# Point defects in crystals that contain titanium: maximum gap near the Fermi level and maximum atomic spin moment

For 8 point defects in crystals that contain titanium, the maximum gap near the Fermi level and maximum atomic spin moment were calculated at the r2SCAN+rVV10 level using the unnamed code. The results are collected in the following table. These calculations start from structures relaxed with r2SCAN.

\begin{tabular}{lrrrr}
\hline
crystal & crystal structure & defect & max. gap near the Fermi level (eV) & max. spin moment of an atom (μB) \\
\hline
Sr3Ti2O7 & I4/mmm & In-doped, cell of 48 atoms & 2.31 & 0.113 \\
Ti2Pt2SiGe & P-4m2 & Cu-doped, cell of 24 atoms & 0.97 & 0.143 \\
ZrTiO4 & C2/m & Nb-doped, cell of 36 atoms & 3.66 & 0.241 \\
CaTiGeO5 & C2/c & Cl-doped, cell of 32 atoms & 2.99 & 0.411 \\
BaTiO3 & R3m & N-doped, cell of 35 atoms & 1.22 & 0.616 \\
MgTi2O5 & Cmcm & Cu-doped, cell of 48 atoms & 1.26 & 0.696 \\
PbTiO3 & P4mm & Re-doped, cell of 40 atoms & 0.80 & 1.482 \\
ThTi2O6 & C2/c & Mn-doped, cell of 36 atoms & 2.90 & 2.469 \\
\hline
\end{tabular}

No clear trend connects the maximum atomic spin moment with the maximum gap near the Fermi level for these crystals. The largest maximum gap near the Fermi level in the table belongs to Nb-doped ZrTiO4, with 3.66 eV. The smallest belongs to Re-doped PbTiO3, with 0.80 eV.